### Table of lattice parameter c, volume per atom and maximum zone-centre phonon frequency without LO shift for crystals of space group P6_3mc

Listed below are 8 crystals of space group P6_3mc with their lattice parameter c, volume per atom and maximum zone-centre phonon frequency without LO shift, all calculated with rev-vdW-DF2 using CP2K.

```
crystal,c (Å),volume per atom (Å³),"max. phonon at Γ, no LO shift (cm⁻¹)"
WS2,12.0826,17.843,381.2
WSeS,12.8053,19.422,409.5
MoSeS,12.7420,19.451,428.0
SnS2,11.5528,23.301,336.8
ZrTeSe,13.5833,28.587,238.5
KSnP,12.6558,30.196,301.1
KSnAs,12.6877,32.422,208.9
KSnSb,12.9536,37.584,169.1
```

Among these crystals, the maximum zone-centre phonon frequency without LO shift is highest for MoSeS (428.0 cm⁻¹) and lowest for KSnSb (169.1 cm⁻¹). A higher maximum zone-centre phonon frequency without LO shift mostly goes with a smaller volume per atom in this table. Compared with WS2, MoSeS goes against the tendency. Its maximum zone-centre phonon frequency without LO shift is higher (428.0 cm⁻¹ against 381.2 cm⁻¹), but its volume per atom is larger (19.451 Å³ against 17.843 Å³). Averaged over the 4 crystals that contain sulfur, the maximum zone-centre phonon frequency without LO shift is 388.9 cm⁻¹. The remaining crystals average 229.4 cm⁻¹. Replacing one element by the next in its group decreases the maximum zone-centre phonon frequency without LO shift each time: KSnP 301.1 cm⁻¹, KSnAs 208.9 cm⁻¹, KSnSb 169.1 cm⁻¹.